**Crystals of space group P6_3mc: maximum zone-centre phonon frequency without LO shift, formation energy, volume per atom and density**

The following table contains the maximum zone-centre phonon frequency without LO shift, formation energy, volume per atom and density of 10 crystals of space group P6_3mc. None of the values are measured. They were obtained from calculations with r2SCAN+rVV10 in the unnamed plane-wave code.

\begin{tabular}{lrrrr}
\hline
crystal & max. phonon at Γ, no LO shift (cm⁻¹) & formation energy (eV/atom) & volume per atom (Å³) & density (g/cm³) \\
\hline
TiSiO4 & 1154.39 & -3.09 & 20.390 & 1.900 \\
SnSiO4 & 1170.12 & -2.15 & 22.139 & 2.635 \\
GaInS2 & 329.75 & -0.76 & 23.898 & 4.319 \\
ZnPbS2 & 353.77 & -0.76 & 23.693 & 5.899 \\
GaInSe2 & 270.18 & -0.64 & 26.971 & 5.271 \\
Ga2TeSe & 295.29 & -0.51 & 27.485 & 5.226 \\
MoTeSe & 324.70 & -0.51 & 22.975 & 7.288 \\
ZnPbTe2 & 188.73 & -0.41 & 32.624 & 6.716 \\
GaInTe2 & 248.49 & -0.40 & 33.062 & 5.521 \\
MoTe2 & 293.78 & -0.30 & 26.076 & 7.454 \\
\hline
\end{tabular}

The formation energy and the maximum zone-centre phonon frequency without LO shift tend to move in opposite directions: most crystals with a higher formation energy have a lower maximum zone-centre phonon frequency without LO shift. A case that does not fit is that of MoTe2 and ZnPbTe2. The formation energy is -0.30 eV/atom for MoTe2 and -0.41 eV/atom for ZnPbTe2, and the maximum zone-centre phonon frequency without LO shift is 293.78 cm⁻¹ and 188.73 cm⁻¹, so the crystal with the higher formation energy here has the higher maximum zone-centre phonon frequency without LO shift. If the table is divided into the 5 crystals that contain tellurium and the others, the mean formation energy of the two groups is -0.43 eV/atom and -1.48 eV/atom respectively. In this set, MoTe2 stands at the top in formation energy, with -0.30 eV/atom, and TiSiO4 at the bottom, with -3.09 eV/atom.